**Results for crystals of space group P3m1: mean nearest-neighbour distance and minimum optical phonon frequency**

We computed mean nearest-neighbour distance and minimum optical phonon frequency with PET-OMAD-S in UPET for 9 crystals of space group P3m1, and the table gives the results.

```
crystal     mean nearest-neighbour distance (Å)  min. optical phonon at Γ (cm⁻¹)
Zr3Ta2                                     3.01                            -36.1
Hf3Ta2                                     3.01                            -31.7
Ti3Ta2                                     2.87                             21.0
Ga2InBiP2                                  2.43                             34.5
Be5CdSe6                                   2.25                             35.1
Y3Sc2InSb6                                 2.98                             38.2
Ga2InAs3                                   2.48                             39.5
ZrHf3Al2C2                                 2.44                             52.4
AlInBN3                                    1.76                            103.8
```

The mean nearest-neighbour distance and the minimum optical phonon frequency tend to move in opposite directions: where the mean nearest-neighbour distance is larger, the minimum optical phonon frequency is mostly lower. Look at Y3Sc2InSb6 and Ga2InBiP2 to see that the rule is not strict: Y3Sc2InSb6 has a larger mean nearest-neighbour distance (2.98 Å against 2.43 Å), but a higher minimum optical phonon frequency (38.2 cm⁻¹ against 34.5 cm⁻¹). Keep in mind that the table lists imaginary frequencies as negative numbers. If one shows up, the structure is not stable as it stands. Calculations of this kind don't tell us whether all of these crystals can be made. Some of them exist only on paper.